# Computed formation energy and Poisson's ratio across crystals of space group Cm that contain nitrogen

The values below are formation energy and Poisson's ratio of 16 crystals of space group Cm that contain nitrogen, computed with PET-OMat-S+D3(BJ) as implemented in UPET 0.3.1.

```json
[
  {"crystal": "SbPN2Cl4", "formation energy (eV/atom)": -0.51, "Poisson's ratio": 0.214},
  {"crystal": "Sc5AlGaN7", "formation energy (eV/atom)": -1.70, "Poisson's ratio": 0.229},
  {"crystal": "YSc3InN5", "formation energy (eV/atom)": -1.61, "Poisson's ratio": 0.229},
  {"crystal": "TaNb2N3", "formation energy (eV/atom)": -1.24, "Poisson's ratio": 0.230},
  {"crystal": "AlGaB2N4", "formation energy (eV/atom)": -0.87, "Poisson's ratio": 0.233},
  {"crystal": "Sc5GaInN7", "formation energy (eV/atom)": -1.50, "Poisson's ratio": 0.241},
  {"crystal": "Sc2AlIn2N5", "formation energy (eV/atom)": -0.99, "Poisson's ratio": 0.248},
  {"crystal": "AlGa2P2N", "formation energy (eV/atom)": -0.48, "Poisson's ratio": 0.250},
  {"crystal": "Sc2GaIn2N5", "formation energy (eV/atom)": -0.78, "Poisson's ratio": 0.261},
  {"crystal": "LaSc5GaN7", "formation energy (eV/atom)": -1.66, "Poisson's ratio": 0.268},
  {"crystal": "Al2GaIn2N5", "formation energy (eV/atom)": -0.71, "Poisson's ratio": 0.268},
  {"crystal": "Al3GaIn2N6", "formation energy (eV/atom)": -0.83, "Poisson's ratio": 0.272},
  {"crystal": "AlGa3In2N6", "formation energy (eV/atom)": -0.53, "Poisson's ratio": 0.273},
  {"crystal": "ScAl2Ga2InN6", "formation energy (eV/atom)": -0.98, "Poisson's ratio": 0.290},
  {"crystal": "ScAlInN3", "formation energy (eV/atom)": -1.08, "Poisson's ratio": 0.316},
  {"crystal": "Sc2Al2GaInN6", "formation energy (eV/atom)": -1.16, "Poisson's ratio": 0.329}
]
```

The formation energy ranges from -1.70 eV/atom for Sc5AlGaN7 to -0.48 eV/atom for AlGa2P2N. Sorting by formation energy gives no clear order in Poisson's ratio. For the 9 crystals that contain scandium, the mean formation energy comes to -1.27 eV/atom. The remaining crystals average -0.74 eV/atom. Some of these crystals exist only on paper, and calculations of this kind do not establish whether all of them can be made.